**Properties of crystals of space group Pmmn: densities of states near the Fermi level**

Listed here are densities of states near the Fermi level for 9 crystals of space group Pmmn. The values were obtained from calculations with LAK in VASP. Structural relaxation had been carried out separately, with r2SCAN, prior to these calculations. The mean atomic mass is not a calculated result. It follows directly from the chemical formula.

```
crystal,DOS within 0.2 eV of the Fermi level (states/eV per atom),mean atomic mass (u)
Ti2SiC,0.331,33.96
Zr2SiC,0.209,55.64
TiTaSiGe,0.409,82.38
Hf2SiC,0.202,99.27
Ag3Sn,0.244,110.58
Au3Pd,0.267,174.33
AgAu3,0.293,174.69
InAu3,0.286,176.43
Au3Pb,0.276,199.53
```

Of the listed crystals, TiTaSiGe has the highest density of states near the Fermi level, at 0.409 states/eV per atom, and Hf2SiC the lowest, at 0.202 states/eV per atom. In these data, the density of states near the Fermi level gives no clear indication of the mean atomic mass.